## Crystals of three elements: maximum atomic spin moment, Fermi velocity and density of states near the Fermi level

This table lists the maximum atomic spin moment, Fermi velocity and density of states near the Fermi level of 7 crystals of three elements. All values were calculated with rSCAN in VASP 6.6.1. The atomic positions and cell shapes were taken from a prior relaxation with PBE.

\begin{tabular}{lrrr}
\hline
crystal & max. spin moment of an atom (μB) & mean Fermi velocity (×10⁵ m/s) & DOS within 0.2 eV of the Fermi level (states/eV per atom) \\
\hline
Ni2PdPt (P4mm) & 0.9 & 3.5 & 1.0 \\
MnFeNi2 (C2/m) & 3.4 & 2.9 & 0.9 \\
NiCuRh (I4mm) & 0.8 & 3.6 & 0.9 \\
MnCo2Ni (I4/mmm) & 3.6 & 2.8 & 0.8 \\
Zr2TiAl (Heusler) & 1.5 & 3.1 & 0.7 \\
MnAlPt2 (Heusler) & 4.0 & 8.0 & 0.4 \\
MnAlGa2 (Heusler) & 4.0 & 8.5 & 0.4 \\
\hline
\end{tabular}

The mean maximum atomic spin moment is 3.8 μB among the 4 crystals that contain manganese and 1.1 μB among the others. As a rule, the density of states near the Fermi level is lower where the maximum atomic spin moment is larger. This is a tendency, not a strict law. Ni2PdPt and NiCuRh are an example where the tendency fails: the maximum atomic spin moment of Ni2PdPt is larger (0.9 μB against 0.8 μB), and still its density of states near the Fermi level, 1.0 states/eV per atom, is higher than the 0.9 states/eV per atom found for NiCuRh.